Crystals that contain carbon: calculated volume per atom and density

The table lists the volume per atom and density of 9 crystals that contain carbon, calculated with PBE in VASP 6.6.1. Mean atomic masses were determined from the formulas and are not computed results.

| crystal | mean atomic mass (u) | volume per atom (Å³) | density (g/cm³) |
|---|---|---|---|
| BC7 (P3m1) | 11.86 | 5.93 | 3.32 |
| B3C (P6_3/mcm) | 11.11 | 6.48 | 2.85 |
| GaC2N (Pmm2) | 26.94 | 8.55 | 5.23 |
| NbC4 (P-43m) | 28.19 | 9.32 | 5.02 |
| C3BrN (Pm-3m) | 25.99 | 9.87 | 4.37 |
| AlC2 (Cmme) | 17.00 | 11.52 | 2.45 |
| SnC4 (F-43m) | 33.35 | 11.70 | 4.73 |
| Si2C (I-4m2) | 22.73 | 13.69 | 2.76 |
| GaC2 (Pn-3m) | 31.25 | 14.89 | 3.48 |

A higher mean atomic mass generally goes with a higher density in this set. The tendency does not hold for AlC2 relative to B3C: with 17.00 u against 11.11 u, AlC2 has the higher mean atomic mass, but its density of 2.45 g/cm³ is lower than that of B3C, 2.85 g/cm³. AlC2 has heavier atoms than B3C and is nonetheless less dense. The explanation is its larger volume per atom, 11.52 Å³ against 6.48 Å³, since density is the mean atomic mass over the volume per atom. The density of GaC2N, 5.23 g/cm³, is the highest density in the set. At the other end lies AlC2, with 2.45 g/cm³.